Worked example: change in volume per atom, maximum gap near the Fermi level and distance to the site's neighbours of point defects in crystals that contain arsenic

In this exercise we look at 12 point defects in crystals that contain arsenic. For each one, the change in volume per atom, maximum gap near the Fermi level and distance to the site's neighbours were calculated with LDA, using CP2K 2026.2.

```
crystal	crystal structure	defect	change in volume (%)	max. gap near the Fermi level (eV)	mean distance to neighbours (Å)
Al4AsP3	Pm	25% Zn	-1.1	1.379	2.36
Al2AsP	Pm	Te-doped, cell of 48 atoms	0.6	1.212	2.64
Al6SbAs4P	C222	12.5% Te	1.8	1.005	2.68
B5As2P3	Imm2	6.67% S	-0.1	0.928	1.98
Ga7As2P5	R3m	Si-doped, cell of 42 atoms	0.3	0.857	2.35
Ga2AsP	Cm	8.33% Sn	2.9	0.753	2.54
Al2InAsP2	Cm	25% Se	2.7	0.682	2.60
Cd2As3I	C2/c	25% Se	-3.0	0.592	2.66
B6AsP5	Cm	20% Si	1.4	0.497	2.02
Al7Sb6As	R3m	3.57% Zn	-0.2	0.481	2.58
AlGa5As2P4	P3m1	Zn-doped, cell of 36 atoms	-0.4	0.242	2.36
AlAs	zinc blende	P-doped, cell of 54 atoms	0.3	0.237	2.50
```

There is no obvious tendency linking change in volume per atom and distance to the site's neighbours among these crystals. The largest distance to the site's neighbours in the table belongs to Al6SbAs4P with 12.5% Te (2.68 Å). The smallest belongs to B5As2P3 with 6.67% S (1.98 Å). If we pick out the 7 crystals that contain aluminium, their mean distance to the site's neighbours is 2.53 Å, compared with 2.31 Å for the remaining ones.